## Calculated net spin moment per atom, volume per atom and formation energy of crystals that contain chromium

Calculations with PBE in VASP 6.6.1 yield the net spin moment per atom, volume per atom and formation energy of the 14 crystals that contain chromium in the table.

```
crystal              net moment per atom (μB)  volume per atom (Å³)  formation energy (eV/atom)
MnCr2B2 (Pnnm)                           0.00                   8.8                      -0.433
CrB3P (P2_1/c)                           0.00                   9.1                      -0.044
Cr4AlC3 (P6_3/mmc)                       0.10                  10.0                      -0.031
Y3CrC7 (Cmcm)                            0.00                  11.7                       0.227
Mn3Cr3Ni16Si7 (P1)                       0.02                  11.7                      -0.397
V2CrGa2Co3 (Pn-3m)                       0.13                  12.1                      -0.255
Cr5CuGe3 (P6_3/mcm)                      0.78                  13.2                       0.097
ScCr6Ge6 (P6/mmm)                        0.00                  14.1                      -0.193
ScCr2Si2 (P2/c)                          0.00                  14.3                      -0.403
ZrMnCr (Amm2)                            0.00                  14.8                      -0.109
Cr3Au2Pd7 (Pmmn)                         0.00                  15.4                      -0.072
MnCrAl24 (C2/m)                          0.00                  16.2                      -0.081
ScCr2CuS4 (P4/mmm)                       0.00                  16.6                      -0.621
LuCrSn (Pnma)                            0.00                  22.4                      -0.226
```

Of the crystals listed, Y3CrC7 has the highest formation energy, at 0.227 eV/atom, and ScCr2CuS4 the lowest formation energy, at -0.621 eV/atom. No evident pattern links the net spin moment per atom to the formation energy among these crystals. Among the crystals, 3 contain scandium. Their mean formation energy is -0.406 eV/atom, that of the others -0.120 eV/atom.